The table below gives calculated minimum direct gaps for 13 crystals that contain titanium, obtained with PBEsol as implemented in CP2K. All structures were relaxed with PBE in an earlier step, and were not relaxed again for these calculations. The column giving mean atomic mass is obtained from each formula and is not an outcome of the calculations.

```
crystal                    minimum direct gap (eV)  mean atomic mass (u)
TiRuO3 (R3c)                                   0.4                 39.39
HfTi2Si3C6 (Cm)                                1.2                 35.88
TiSi2N4 (Cc)                                   1.8                 22.87
BaTiO3 (cubic perovskite)                      1.8                 46.64
Ca2TiSnO6 (P4/mmm)                             2.4                 34.27
HfTiO4 (I-4m2)                                 2.4                 48.39
ZrTi2Pb3O9 (Cmm2)                              2.8                 63.50
BaTiO3 (Amm2)                                  2.9                 46.64
RbLuTi2O6 (Amm2)                               2.9                 45.22
Sr2HfTiO6 (Amm2)                               3.2                 49.76
ZrHf2TiO8 (P-42m)                              3.3                 52.01
TiO2 (P3_221)                                  3.4                 26.62
TiSiO4 (P-6m2)                                 3.9                 23.32
```

Within this table, mean atomic mass and minimum direct gap show no clear relationship.